Formation energy and Young's modulus of crystals that contain magnesium

The table lists the formation energy and Young's modulus of 10 crystals that contain magnesium, all calculated with PBEsol in Quantum ESPRESSO 7.5.

\begin{tabular}{lrrr}
\hline
crystal & structure & formation energy (eV/atom) & Young's modulus (GPa) \\
\hline
MgTi3B8 & P6/mmm & -0.840 & 527.69 \\
MgGa2GeN4 & Pmm2 & -0.576 & 225.50 \\
Cs2MgZnF6 & Fm-3m & -2.864 & 94.10 \\
LiMgAs & Pnma & -0.726 & 85.31 \\
MgZn2SeS2 & I-4m2 & -0.957 & 68.28 \\
MgZnHgS3 & P3m1 & -0.779 & 53.55 \\
MgHgS2 & P-4m2 & -0.794 & 45.09 \\
Mg3Se2S & I-4m2 & -1.275 & 43.17 \\
Mg2ZnHgTe3S & Pmm2 & -0.605 & 40.97 \\
MgSe & zinc blende & -1.210 & 40.67 \\
\hline
\end{tabular}

Looking at Young's modulus, the range runs from 40.67 GPa for MgSe up to 527.69 GPa for MgTi3B8. In this table, formation energy and Young's modulus show no clear relation. The 5 crystals that contain sulfur have a mean Young's modulus of 50.21 GPa. For the others it is 194.65 GPa.